Calculations with r2SCAN in VASP were carried out for 17 crystals of space group Pmm2 that contain oxygen. The table lists the resulting band gaps. All calculations used structures previously relaxed at the PBEsol level. The mean atomic mass column was taken from the formula, not from the calculations.

\begin{tabular}{lrr}
\hline
crystal & band gap (eV) & mean atomic mass (u) \\
\hline
SrHf2PbO6 & 3.867 & 75 \\
HfTiPb2O6 & 2.711 & 74 \\
BaSn2PbO6 & 1.768 & 68 \\
Ba2NbBiO6 & 1.580 & 67 \\
Hf3SnO8 & 3.438 & 65 \\
ZrTiPb2O6 & 2.682 & 65 \\
Ba2In2O5 & 0.891 & 65 \\
Hf3NbO8 & 0.000 & 63 \\
ScCuTeO & 0.000 & 63 \\
Sr2ZrHfO6 & 4.117 & 54 \\
Hf2NbVO8 & 0.000 & 52 \\
ZrHf2SiO8 & 2.338 & 50 \\
YCuSO & 0.180 & 50 \\
GaCuSn2O6 & 0.000 & 47 \\
ScCuSn2O6 & 0.000 & 44 \\
TaNbV2O8 & 0.000 & 42 \\
ZnCu3O4 & 0.000 & 40 \\
\hline
\end{tabular}

A mean band gap of 3.046 eV was found for the 3 crystals that contain zirconium, compared with 1.031 eV for the remainder. In most cases, the crystals with the larger band gap also showed the higher mean atomic mass. Against the tendency, Sr2ZrHfO6 shows a larger band gap than BaSn2PbO6 (4.117 eV vs. 1.768 eV), while its mean atomic mass is lower (54 u vs. 68 u). Comparing ZrHf2SiO8 with Hf3NbO8 gave one more exception. For ZrHf2SiO8, the band gap was larger (2.338 eV as opposed to 0.000 eV), whereas the mean atomic mass was lower (50 u as opposed to 63 u).

It was not determined here whether each crystal could actually be produced. Some existed only as calculated structures.